### Results for crystals of the NiAs type: elastic constant C12, lattice parameter a and Poisson's ratio

Here you find 18 crystals of the NiAs type, each with its elastic constant C12, lattice parameter a and Poisson's ratio. These numbers come from MACE-MPA-0 calculations run in MACE.

```
crystal,C12 (GPa),a (Å),Poisson's ratio
ZrN,112,3.177,0.25
TaN,291,2.951,0.29
NiSb,90,3.983,0.28
AlRu,102,2.882,0.32
NiS,114,3.426,0.40
NiTe,80,4.023,0.33
NbSe,103,3.369,0.28
NiSe,105,3.701,0.41
PtBi,92,4.419,0.38
TiN,145,2.919,0.22
MgTe,35,4.232,0.30
PtPb,66,4.368,0.35
SmGd,29,3.631,0.25
TiAl,99,2.872,0.31
CoRu,193,2.637,0.28
AlAs,58,3.729,0.31
CoCu,170,2.498,0.32
SmY,25,3.629,0.24
```

On the whole, a larger lattice parameter a tends to come with a lower elastic constant C12. This does not hold for PtBi and SmY. The lattice parameter a of PtBi is larger (4.419 Å against 3.629 Å), but its elastic constant C12 of 92 GPa is higher than the 25 GPa of SmY. A similar lattice parameter a does not guarantee a similar elastic constant C12. TaN and TiN have 2.951 Å and 2.919 Å, but 291 GPa and 145 GPa.